## Crystals of space group Fm-3m compared by maximum atomic spin moment, formation energy and density

The table lists the maximum atomic spin moment, formation energy and density of 10 crystals of space group Fm-3m, all calculated with PBEsol in VASP.

| crystal | max. spin moment of an atom (μB) | formation energy (eV/atom) | density (g/cm³) |
|---|---|---|---|
| KNa2CoF6 | 3.105 | -2.22 | 2.7 |
| Sr2ZnOsO6 | 1.271 | -1.99 | 7.1 |
| Co7Ni | 1.622 | 0.01 | 9.4 |
| Fe3Co | 2.534 | -0.02 | 8.6 |
| SrHfRu2O6 | 0.533 | -1.45 | 8.1 |
| Cd6Mo | 0.124 | 0.15 | 8.7 |
| Ba2CuWO6 | 0.612 | -2.32 | 7.8 |
| FeCo6Pt | 2.723 | 0.00 | 11.2 |
| Ca2FeCoO6 | 2.593 | -1.95 | 4.7 |
| CrNi3 | 1.313 | 0.12 | 8.9 |

The maximum atomic spin moment does not follow the formation energy in any clear way here. Among these crystals, Cd6Mo has the smallest maximum atomic spin moment, 0.124 μB, and KNa2CoF6 the largest, 3.105 μB. A mean maximum atomic spin moment of 2.515 μB belongs to the 5 crystals that contain cobalt, and one of 0.771 μB to all the others.